# Crystals of space group P4mm compared by density and mean nearest-neighbour distance

We calculated the density and mean nearest-neighbour distance of 9 crystals of space group P4mm with PET-OMAD-S, using UPET 0.3.1, and list them in the table. Unlike the other columns, the mean atomic mass is not calculated but taken from the chemical formula.

```
crystal      mean atomic mass (u)  density (g/cm³)  mean nearest-neighbour distance (Å)
YSc2In3N6                      51              6.8                               2.2628
Zr2CN                          52              7.1                               2.2860
TiVMnFe                        52              7.3                               2.4703
TaInAg2O5                      66              7.7                               2.0842
TiSnPb2O6                      68              8.6                               2.0487
Ti2Al3RhRu4                    68              8.4                               2.5827
ZrSnPb2O6                      72              8.5                               2.1363
HfSnPb2O6                      81              9.7                               2.1369
CdCu                           88              9.5                               2.6354
```

Crystals with a higher mean atomic mass tend to have a higher density as well. One exception is ZrSnPb2O6, which has a higher mean atomic mass than TiSnPb2O6 (72 u against 68 u) but a lower density (8.5 g/cm³ against 8.6 g/cm³). To obtain the density, divide the mean atomic mass in u by the volume per atom in Å³ and multiply by 1.6605, which gives the value in g/cm³.